### Data for crystals that contain praseodymium: net spin moments per atom

This table holds calculated net spin moments per atom for 9 crystals that contain praseodymium. I ran the calculations in VASP 6.6.1 at the r2SCAN level. The structures used here were relaxed beforehand with PBEsol. The mean atomic mass is listed for reference and follows from the formula alone.

| crystal | structure | net moment per atom (μB) | mean atomic mass (u) |
|---|---|---|---|
| PrFeS3 | cubic perovskite | 1.07 | 58.59 |
| Pr2O3 | P-3m1 | 0.80 | 65.96 |
| Pr2SO2 | P-3m1 | 0.80 | 69.18 |
| Pr3BePSe4 | P-43m | 0.67 | 86.51 |
| Pr2CuO4 | I4/mmm | 0.50 | 58.48 |
| LiPrSO | P4/nmm | 0.50 | 48.98 |
| PrBi2IO4 | P4/mmm | 0.24 | 93.72 |
| PrBi2BrO4 | P4/mmm | 0.24 | 87.85 |
| Ba2PrSbO6 | Fm-3m | 0.20 | 63.33 |

The net spin moment per atom of PrFeS3, 1.07 μB, is the largest in the table, and that of Ba2PrSbO6, 0.20 μB, is the smallest. In these data the net spin moment per atom shows no clear dependence on the mean atomic mass. A mean net spin moment per atom of 0.79 μB is found for the 3 crystals that contain sulfur, against 0.44 μB for the remaining ones.

Calculations of this kind do not show whether all of these crystals can be made, and some of them exist only on paper.